This page collects ionisation energy, minimum direct gap and electron affinity for 6 films with (0001) faces. All values come from WC calculations in SIESTA. We relax the crystal structures with PBE before these calculations.

| crystal | crystal structure | film | ionisation energy (eV) | minimum direct gap (eV) | electron affinity (eV) |
|---|---|---|---|---|---|
| ZnSnO3(0001) | R-3 | 19.1 Å | 6.76 | 1.58 | 5.23 |
| Ge3N4(0001) | P6_3/m | 4.7 Å | 6.06 | 0.30 | 5.76 |
| AlGaO3(0001) | R-3 | 8.9 Å | 6.62 | 3.49 | 3.13 |
| Si3N4(0001) | P6_3/m | 5.9 Å | 6.08 | 2.20 | 3.88 |
| GaInO3(0001) | R-3 | 19.1 Å | 6.17 | 1.48 | 4.72 |
| Rb3As(0001) | P6_3/mmc | 5.4 Å | 0.88 | 0.48 | 0.60 |

The minimum direct gap ranges from 0.30 eV for Ge3N4(0001) to 3.49 eV for AlGaO3(0001). The table shows a tendency for ionisation energy and minimum direct gap to rise together. The tendency does not hold for ZnSnO3(0001) and AlGaO3(0001). With 6.76 eV against 6.62 eV, ZnSnO3(0001) has the higher ionisation energy, yet its minimum direct gap (1.58 eV) is smaller than that of AlGaO3(0001) (3.49 eV). The ionisation energy of Ge3N4(0001) (6.06 eV) is close to that of Si3N4(0001) (6.08 eV), while their minimum direct gaps differ clearly: 0.30 eV against 2.20 eV.